# Results: bulk modulus, Young's modulus, density and formation energy for crystals that contain tin

This table holds the bulk modulus, Young's modulus, density and formation energy of 8 crystals that contain tin, calculated with PET-OMat-S+D3(BJ) in UPET.

| crystal | structure | bulk modulus (GPa) | Young's modulus (GPa) | density (g/cm³) | formation energy (eV/atom) |
|---|---|---|---|---|---|
| K4SnI6 | Pbam | 13 | 17.04 | 3.90 | −1.484 |
| K2SnBr6 | Fm-3m | 15 | 18.66 | 3.80 | −1.476 |
| ZrSnSe2S2 | P-3m1 | 37 | 59.32 | 5.11 | −0.943 |
| Sn2Se3S | Cm | 37 | 48.78 | 5.59 | −0.415 |
| ZrSn3S8 | P2/m | 39 | 56.77 | 4.33 | −0.796 |
| HfSnS4 | Imma | 43 | 64.91 | 5.19 | −1.066 |
| Mg2SiSnN4 | Ama2 | 146 | 191.80 | 4.27 | −0.841 |
| TiSi8SnC10 | R3m | 196 | 316.75 | 3.84 | −0.097 |

Sorting by bulk modulus roughly sorts by formation energy too, since higher bulk moduli tend to come with higher formation energies. HfSnS4 and Sn2Se3S go against this. HfSnS4 has the higher bulk modulus of the two, 43 GPa compared with 37 GPa, but its formation energy, −1.066 eV/atom, is lower than the −0.415 eV/atom of Sn2Se3S. The formation energy ranges from −1.484 eV/atom for K4SnI6 to −0.097 eV/atom for TiSi8SnC10.